Computed values of lattice parameter c and mean nearest-neighbour distance for crystals with the wurtzite structure

Every value in the table below is a calculated one: GPAW 26.7.0 was used with PBEsol to obtain the lattice parameter c and mean nearest-neighbour distance of 11 crystals with the wurtzite structure.

| crystal | c (Å) | mean nearest-neighbour distance (Å) |
|---|---|---|
| BeS | 5.6391 | 2.0991 |
| GaSb | 7.0971 | 2.6425 |
| AgCl | 6.6642 | 2.5415 |
| TeSe | 9.3912 | 2.7275 |
| AgI | 7.4728 | 2.8009 |
| GaAs | 6.6075 | 2.4607 |
| BSb | 6.0576 | 2.2515 |
| CuCl | 6.2086 | 2.2826 |
| TaAs | 9.3014 | 2.5976 |
| HgSe | 7.1058 | 2.6610 |
| CdO | 5.6543 | 2.1809 |

Of all the crystals in the table, TeSe has the largest lattice parameter c, at 9.3912 Å, and BeS the smallest lattice parameter c, at 5.6391 Å. A larger mean nearest-neighbour distance and a larger lattice parameter c tend to go together in these crystals, even if not every crystal fits the pattern. One exception is worth pointing out: HgSe has a larger mean nearest-neighbour distance than TaAs (2.6610 Å against 2.5976 Å), but its lattice parameter c is smaller, 7.1058 Å compared with 9.3014 Å.